Calculated values of the density, volume per atom, formation energy and effective electron mass are reported here for 18 crystals of four elements. All calculations used PBEsol as implemented in VASP.

| crystal | density (g/cm³) | volume per atom (Å³) | formation energy (eV/atom) | electron mass (mₑ) |
|---|---|---|---|---|
| Ba8Sb4H2O (I4/mmm) | 5.3 | 33.472 | −1.185 | 0.161 |
| Mg2Cd2TeSe3 (C2) | 4.6 | 28.680 | −0.806 | 0.132 |
| Li2Ga2TeSe3 (C2) | 4.4 | 24.487 | −0.802 | 0.229 |
| Al2Ga5InAs8 (Pm) | 5.0 | 23.384 | −0.309 | 0.043 |
| Lu4MgHgS8 (F-43m) | 6.0 | 23.258 | −1.743 | 0.184 |
| ZnGa4As4S (R3m) | 5.1 | 22.067 | −0.393 | 0.044 |
| AlGaInP3 (Pc) | 3.9 | 21.866 | −0.377 | 0.132 |
| Ga5InAs2P4 (Cm) | 4.7 | 21.727 | −0.327 | 0.079 |
| YBiSeO2 (Cmcm) | 7.7 | 17.598 | −2.097 | 0.543 |
| MgCd3Sn4O8 (P3m1) | 6.2 | 16.131 | −1.280 | 0.705 |
| Hf2TiSi3O12 (P2) | 4.0 | 15.626 | −3.066 | 2.442 |
| Ba2TiPbO6 (Fm-3m) | 7.4 | 14.073 | −2.501 | 0.371 |
| In2SiSnO7 (Cm) | 5.5 | 13.329 | −1.953 | 0.274 |
| Ca2ZrTiO6 (Amm2) | 4.0 | 12.953 | −3.246 | 0.780 |
| HfTi2Pb3O9 (P4mm) | 8.9 | 12.942 | −2.485 | 0.783 |
| LaYAl2O6 (R3) | 5.4 | 11.689 | −3.191 | 0.644 |
| Li4AlGa3O8 (P1) | 3.8 | 10.616 | −2.277 | 0.420 |
| HfSi2GeO8 (Imm2) | 6.4 | 9.427 | −2.637 | 0.384 |

The largest volume per atom in the table belongs to Ba8Sb4H2O (33.472 Å³). The smallest belongs to HfSi2GeO8 (9.427 Å³). As a rule, though not without exception, the crystals with a larger volume per atom also show a higher formation energy. The tendency does not hold for Ba8Sb4H2O and Ga5InAs2P4. Although Ba8Sb4H2O has a larger volume per atom (33.472 Å³, against 21.727 Å³ for Ga5InAs2P4), its formation energy of −1.185 eV/atom is lower than the −0.327 eV/atom of Ga5InAs2P4. A further exception concerns Hf2TiSi3O12 and Li4AlGa3O8. Hf2TiSi3O12 has the larger volume per atom (15.626 Å³ against 10.616 Å³), yet its formation energy (−3.066 eV/atom) is lower than that of Li4AlGa3O8 (−2.277 eV/atom). A close agreement in volume per atom between Al2Ga5InAs8 (23.384 Å³) and Lu4MgHgS8 (23.258 Å³) is not reflected in their formation energy, which is −0.309 eV/atom for Al2Ga5InAs8 and −1.743 eV/atom for Lu4MgHgS8. Averaged over the 11 crystals that contain oxygen, the volume per atom is 15.260 Å³. For the remaining crystals the mean is 23.638 Å³. Whether all of these crystals can be made is not addressed by calculations of this type, and some of them are purely hypothetical.